The table lists formation energy and mean nearest-neighbour distance for 13 crystals that contain tin, calculated with PBE+D3(BJ) in VASP. Mean atomic mass needs no calculation. The formula fixes it.

\begin{tabular}{lrrr}
\hline
crystal & mean atomic mass (u) & formation energy (eV/atom) & mean nearest-neighbour distance (Å) \\
\hline
HgSnSe2 (P-6m2) & 119 & -0.09 & 2.6947 \\
Sn2TeSe3 (P-3m1) & 100 & -0.29 & 2.7944 \\
HfSn3Se8 (P2/m) & 97 & -0.58 & 2.7053 \\
Hf2Sn2Se5S3 (Cm) & 90 & -0.94 & 2.6162 \\
HfSnSe2S2 (P-3m1) & 87 & -0.93 & 2.6258 \\
Sn3Se4S2 (R3) & 82 & -0.41 & 2.6545 \\
W2Sn2SeS7 (Pm) & 76 & -0.39 & 2.4096 \\
Sn4TeSeS6 (P3m1) & 73 & -0.20 & 2.6847 \\
Zn2GeSnS6 (R3) & 51 & -0.46 & 2.4032 \\
SnO2 (CdI2 type) & 50 & -1.56 & 2.1173 \\
Zn4SiGe2SnN8 (P1) & 42 & -0.35 & 1.8896 \\
Si2GeSnO8 (P1) & 31 & -2.15 & 1.6923 \\
CaLi2SnO4 (P-3m1) & 30 & -2.00 & 2.0908 \\
\hline
\end{tabular}

Where the mean nearest-neighbour distance is larger, the mean atomic mass is usually higher too. The trend breaks for Sn4TeSeS6 and Hf2Sn2Se5S3. Although the mean nearest-neighbour distance of Sn4TeSeS6 is larger, at 2.6847 Å against 2.6162 Å, its mean atomic mass of 73 u is lower than the 90 u of Hf2Sn2Se5S3. The mean nearest-neighbour distance barely differs between HgSnSe2 (2.6947 Å) and Sn4TeSeS6 (2.6847 Å). The mean atomic mass does: 119 u against 73 u. Whether every crystal here can actually be made is not settled by these calculations, and some are known only on paper.